### Band gaps for a set of crystals of space group I4_1/amd

We calculated the band gaps for 8 crystals of space group I4_1/amd using r2SCAN in Quantum ESPRESSO, and the results are gathered in the table. Be aware that the structures were not relaxed with the same method. The relaxation was done earlier with PBE. The mean atomic mass is not a calculated result. It follows directly from the chemical formula.

```
crystal  band gap (eV)  mean atomic mass (u)
ScAlN2             1.4                  25.0
TiO2               2.7                  26.6
Si                 0.0                  28.1
ZrTiO4             3.9                  33.8
Cu4O3              0.0                  43.2
HfO2               4.6                  70.2
HfS2               0.8                  80.9
AuBr               2.2                 138.4
```

A mean band gap of 2.8 eV is found for the 4 crystals that contain oxygen, against 1.1 eV for the remaining ones. The mean atomic mass does not appear to depend in any clear way on the band gap for these crystals.